Crystals that contain niobium compared by density, formation energy and mean nearest-neighbour distance

Below are 6 crystals that contain niobium with their density, formation energy and mean nearest-neighbour distance, all computed with PBEsol using the unnamed code.

```json
[
  {"crystal": "Ta2NbCN2", "structure": "Pm", "density (g/cm³)": 11.93, "formation energy (eV/atom)": -0.99, "mean nearest-neighbour distance (Å)": 2.082},
  {"crystal": "TaNb2N3", "structure": "C2/m", "density (g/cm³)": 10.78, "formation energy (eV/atom)": -1.16, "mean nearest-neighbour distance (Å)": 2.170},
  {"crystal": "TaNb", "structure": "P4/nmm", "density (g/cm³)": 12.93, "formation energy (eV/atom)": 0.00, "mean nearest-neighbour distance (Å)": 2.833},
  {"crystal": "NbGaO4", "structure": "P-4m2", "density (g/cm³)": 6.17, "formation energy (eV/atom)": -2.31, "mean nearest-neighbour distance (Å)": 1.925},
  {"crystal": "LiNb2O5", "structure": "Cmmm", "density (g/cm³)": 4.71, "formation energy (eV/atom)": -2.51, "mean nearest-neighbour distance (Å)": 2.063},
  {"crystal": "Nb3Rh", "structure": "Pm-3n", "density (g/cm³)": 9.51, "formation energy (eV/atom)": -0.28, "mean nearest-neighbour distance (Å)": 2.629}
]
```

A higher formation energy generally goes with a larger mean nearest-neighbour distance here, though not in every case. The tendency fails for Ta2NbCN2 compared with TaNb2N3. Its formation energy is higher (−0.99 eV/atom against −1.16 eV/atom), but its mean nearest-neighbour distance is smaller (2.082 Å against 2.170 Å). TaNb has the largest mean nearest-neighbour distance in the table (2.833 Å), and NbGaO4 has the smallest mean nearest-neighbour distance (1.925 Å).